Computed values of effective hole mass, band gap and formation energy for crystals that contain indium

The table below lists the effective hole mass, band gap and formation energy of 12 crystals that contain indium, as I calculated them with PBE in SIESTA. The mean atomic mass in the table is not a calculated result. It follows from the formula.

```
crystal              hole mass (mₑ)  mean atomic mass (u)  band gap (eV)  formation energy (eV/atom)
GaInN2 (Pmc2_1)               0.157                  53.1          0.433                       −0.27
Ga5In3P8 (P3m1)               0.244                  58.8          0.667                       −0.31
Al2In3As2P3 (Cm)              0.398                  64.1          0.896                       −0.36
Al2In3P5 (R3m)                0.236                  55.3          1.187                       −0.36
Al5Ga2InAs6P2 (Pm)            0.293                  56.3          1.154                       −0.45
Al5In2P7 (R3m)                0.353                  41.5          1.202                       −0.50
AlInBN3 (P2_1)                0.961                  32.4          2.294                       −0.80
ScAlInN3 (P2_1)               1.786                  38.1          2.386                       −1.13
YSc2Al2InN6 (C2)              0.424                  36.0          1.468                       −1.35
Sc3AlInN5 (R3m)               0.604                  34.7          0.886                       −1.47
In2Ge2O7 (Fd-3m)              1.748                  44.3          0.739                       −1.63
Cs2AlInBrCl5 (I4mm)           0.982                  66.5          2.594                       −1.87
```

The formation energy and the effective hole mass tend to move in opposite directions, with some exceptions. I note AlInBN3 and YSc2Al2InN6 as one departure from the rule. The formation energy of AlInBN3 (−0.80 eV/atom) is higher than that of YSc2Al2InN6 (−1.35 eV/atom), and still its effective hole mass, 0.961 mₑ, is larger than 0.424 mₑ.

Compared with Sc3AlInN5, ScAlInN3 is also out of line. Its formation energy is higher (−1.13 eV/atom against −1.47 eV/atom), whereas its effective hole mass is larger (1.786 mₑ against 0.604 mₑ). For the crystals that contain phosphorus, 5 in all, the effective hole mass averages 0.305 mₑ, while the others average 0.952 mₑ. The effective hole mass of ScAlInN3, 1.786 mₑ, is the largest in the table, and that of GaInN2, 0.157 mₑ, is the smallest.